We calculated the lattice parameter b, lattice parameter a and density for 9 crystals of space group Immm that contain nitrogen and collected the results in the table below. The method was r2SCAN, and the program was GPAW. Note for beginners: the mean atomic mass was obtained from the chemical formula alone, not from the calculations.

\begin{tabular}{lrrrr}
\hline
crystal & b (Å) & a (Å) & density (g/cm³) & mean atomic mass (u) \\
\hline
Hf3BN2 & 4.612 & 3.2762 & 12.839 & 95.7 \\
Hf3AlN2 & 5.257 & 3.1889 & 11.024 & 98.4 \\
TaNb2N3 & 4.394 & 3.1054 & 10.547 & 68.1 \\
Y2In3N5 & 4.803 & 3.3643 & 7.314 & 59.2 \\
Zr3CN2 & 4.616 & 3.2706 & 7.021 & 52.3 \\
Zr2Ti2NbN5 & 4.435 & 3.1237 & 6.773 & 44.1 \\
Ti2NbN3 & 4.298 & 3.0316 & 6.429 & 38.4 \\
Sc4InN5 & 4.533 & 3.2110 & 5.204 & 36.5 \\
YSc4N5 & 4.598 & 3.2333 & 4.668 & 33.9 \\
\hline
\end{tabular}

Next we compared the lattice parameter b with the lattice parameter a. Crystals with a larger lattice parameter b mostly had a larger lattice parameter a as well, though not in every case. The trend did not hold for every pair. Hf3AlN2 had the larger lattice parameter b (5.257 Å against 4.612 Å), yet its lattice parameter a (3.1889 Å) was smaller than that of Hf3BN2 (3.2762 Å). The lattice parameter b was largest for Hf3AlN2 at 5.257 Å and smallest for Ti2NbN3 at 4.298 Å.